## Calculated volume per atom and density of crystals of space group P4/mmm

The entries of the following table give the volume per atom and density of 7 crystals of space group P4/mmm, as computed with PBE in VASP 6.6.1. The column for the mean atomic mass requires no calculation, as its values are determined by the chemical formula alone.

| crystal | volume per atom (Å³) | density (g/cm³) | mean atomic mass (u) |
|---|---|---|---|
| Cr3N | 10.9 | 6.5 | 42 |
| ZrTi3C4 | 11.0 | 5.3 | 35 |
| Si5Se | 15.9 | 3.8 | 37 |
| GaIn5P6 | 20.7 | 5.5 | 69 |
| RbTaAs2 | 22.8 | 7.6 | 104 |
| K2Be2Pt | 26.9 | 3.6 | 58 |
| GeSn5Se6 | 27.0 | 5.8 | 95 |

- Among all entries, the largest volume per atom is found for GeSn5Se6 and the smallest volume per atom for Cr3N, with values of 27.0 Å³ and 10.9 Å³ respectively.
- In these crystals, a higher mean atomic mass generally goes along with a larger volume per atom.
- The trend does not hold for every pair. For Cr3N the mean atomic mass is 42 u, higher than the 35 u of ZrTi3C4, but the volume per atom of Cr3N is 10.9 Å³, which is smaller than the 11.0 Å³ found for ZrTi3C4.

PBE usually gives volumes slightly larger than measured ones, and hence densities that are slightly too low.